This table contains 15 films with (11-20) faces. Their minimum direct gap, electron affinity and ionisation energy were computed with PBEsol+D3(BJ) in SIESTA 5.4.2. The geometries were taken from an earlier relaxation with PBE.

| crystal | crystal structure | film | minimum direct gap (eV) | electron affinity (eV) | ionisation energy (eV) |
|---|---|---|---|---|---|
| AlInHgO4(11-20) | R3m | 5.0 Å | 1.64 | 4.972 | 6.61 |
| AlInCdO4(11-20) | R3m | 6.7 Å | 1.24 | 4.837 | 6.02 |
| AlInAs2(11-20) | R3m | 6.3 Å | 0.58 | 4.645 | 5.13 |
| Zn3GeO4(11-20) | R3m | 8.5 Å | 1.16 | 4.487 | 5.48 |
| MgZn2CdO4(11-20) | P3m1 | 6.7 Å | 1.53 | 4.344 | 5.87 |
| ZnSiN2(11-20) | R3m | 9.3 Å | 1.20 | 4.236 | 5.43 |
| CdHgTeSe(11-20) | P3m1 | 11.4 Å | 0.98 | 4.220 | 5.21 |
| B2SbAs(11-20) | P3m1 | 3.6 Å | 1.10 | 4.208 | 5.20 |
| GaInAsP(11-20) | R3m | 12.4 Å | 1.03 | 3.968 | 4.99 |
| Al3Ga2Sb4As(11-20) | R3m | 8.7 Å | 1.16 | 3.936 | 4.73 |
| In5As2P3(11-20) | R3m | 8.6 Å | 1.14 | 3.894 | 5.03 |
| MgZn3Se2S2(11-20) | P3m1 | 6.0 Å | 2.65 | 3.390 | 6.04 |
| Mg2SeS(11-20) | R3m | 8.3 Å | 2.96 | 3.260 | 6.20 |
| ZnS(11-20) | R3m | 5.8 Å | 2.97 | 3.081 | 6.05 |
| LiAlO2(11-20) | R-3m | 7.1 Å | 3.29 | 2.447 | 5.73 |

Among the crystals listed, AlInHgO4(11-20) has the highest ionisation energy, at 6.61 eV, and Al3Ga2Sb4As(11-20) the lowest, at 4.73 eV. A higher ionisation energy is in general accompanied by a larger minimum direct gap. One departure is seen for CdHgTeSe(11-20), whose ionisation energy of 5.21 eV is higher than the 4.73 eV of Al3Ga2Sb4As(11-20), while its minimum direct gap of 0.98 eV is smaller than the 1.16 eV of Al3Ga2Sb4As(11-20). Likewise, AlInHgO4(11-20) is found to have a higher ionisation energy than LiAlO2(11-20), 6.61 eV as opposed to 5.73 eV, while its minimum direct gap is nevertheless smaller, with 1.64 eV for AlInHgO4(11-20) and 3.29 eV for LiAlO2(11-20).